Table of band gaps for a set of crystals that contain oxygen

For 15 crystals that contain oxygen, the band gaps have been calculated with PBE, using GPAW 26.7.0 with local orbitals. The results are collected in the table below. Unlike the other columns, the mean atomic mass was not calculated but derived from the formula.

| crystal | mean atomic mass (u) | band gap (eV) |
|---|---|---|
| CuBiTeO (P4/nmm) | 104.0 | 0.0 |
| FeIrBi2O6 (P4mm) | 76.2 | 0.0 |
| Bi3PO7 (P-1) | 70.0 | 2.1 |
| ZrNbPb2O6 (Pmm2) | 69.5 | 0.0 |
| TaInS2O2 (Cmmm) | 65.3 | 0.0 |
| HfTiW2O8 (Pmma) | 60.2 | 0.0 |
| Ta3SbO10 (Pm) | 58.9 | 1.4 |
| MgHfO3 (R3c) | 50.2 | 5.1 |
| AgIO4 (I-42m) | 49.8 | 0.4 |
| ZnSnO3 (Pnma) | 46.4 | 0.9 |
| SnSiO4 (C2) | 35.1 | 2.9 |
| SiGeO4 (I4_1md) | 27.5 | 2.5 |
| MnSO4 (Cmcm) | 25.2 | 1.5 |
| Al2O3 (C2/m) | 20.4 | 4.3 |
| SiO2 (P3_221) | 20.0 | 5.8 |

- In general, the higher the mean atomic mass, the smaller the band gap, with some exceptions.
- One departure from the trend concerns MgHfO3 and MnSO4. With a mean atomic mass of 50.2 u, MgHfO3 lies above MnSO4 at 25.2 u, but its band gap, 5.1 eV, is larger than that of MnSO4, 1.5 eV.
- Averaged over the 3 crystals that contain silicon, the band gap is 3.7 eV. For the remaining crystals the mean is 1.3 eV.
- Although the mean atomic mass of MgHfO3 (50.2 u) is close to that of AgIO4 (49.8 u), their band gaps differ markedly, at 5.1 eV and 0.4 eV.

It remains outside the scope of such calculations to show whether all these crystals can be made, and some are known only on paper.